For 16 point defects in crystals that contain indium, the table gives the distance to the site's neighbours and change in volume per atom as calculated with PET-OMAD-S using UPET.

| crystal | crystal structure | defect | mean distance to neighbours (Å) | change in volume (%) |
|---|---|---|---|---|
| Sc3InN2 | P6_3/mmc | 6.25% P | 2.398 | 2.404 |
| Al3In2AsP4 | Imm2 | 25% Si | 2.554 | 2.075 |
| AlInP2 | P-4m2 | 12.5% Ge | 2.505 | 1.702 |
| LiInO2 | I4_1/amd | 25% Mg | 2.129 | 1.286 |
| GaIn2As3 | P3m1 | 16.7% Ge | 2.526 | 0.477 |
| Al4InSb5 | Imm2 | 12.5% Ge | 2.683 | 0.161 |
| In2Pt | antifluorite | Sn-doped, cell of 24 atoms | 2.727 | 0.050 |
| Al2Ga3InN6 | Cm | 11.1% Ge | 1.897 | -0.077 |
| Ga4InP5 | R3m | 8.33% Zn | 2.358 | -0.206 |
| InBi | P4/nmm | 6.25% Sn | 3.139 | -0.798 |
| AlGaInSb3 | Cm | Se-doped, cell of 36 atoms | 2.682 | -0.826 |
| In2SbP | R3m | Se-doped, cell of 28 atoms | 2.722 | -1.064 |
| Ga4In2Au3 | P-3m1 | 25% Zn | 2.865 | -1.216 |
| GaInSb2 | P3m1 | 25% Se | 2.657 | -1.709 |
| AlInTeC | R3m | 25% As | 2.432 | -3.354 |
| InSb | zinc blende | N-doped, cell of 32 atoms | 2.241 | -4.932 |

The change in volume per atom does not follow the distance to the site's neighbours in any clear way here. For the 5 crystals that contain antimony, the mean change in volume per atom comes to -1.674 %. For the others it comes to 0.213 %.